### Tabulated density, volume per atom and band gap of crystals that contain selenium

Calculations with PBEsol+D3(BJ) in VASP 6.6.1 provided the density, volume per atom and band gap of 7 crystals that contain selenium, which are listed in the table below.

```
crystal      structure  density (g/cm³)  volume per atom (Å³)  band gap (eV)
Mg2ZnCdSeS3         Cm              3.7                 22.34          2.076
ZnCu2SnSe3S         Cm              5.7                 21.16          0.000
Cd4TeSe2S        P-42m              5.7                 27.83          0.486
CdSe          wurtzite              5.8                 27.37          0.595
MgCdHgSe3         P3m1              5.9                 26.92          0.264
LiAlSe2            R3m              3.7                 21.80          0.887
GaSe          P6_3/mmc              5.4                 23.07          0.805
```

For most pairs of crystals, the one with the larger band gap has the lower density. CdSe and ZnCu2SnSe3S run against this tendency. CdSe has the larger band gap of the two (0.595 eV and 0.000 eV), while its density is higher (5.8 g/cm³ and 5.7 g/cm³).

Calculations such as these cannot establish that every crystal here can be made, and some of the crystals exist only on paper.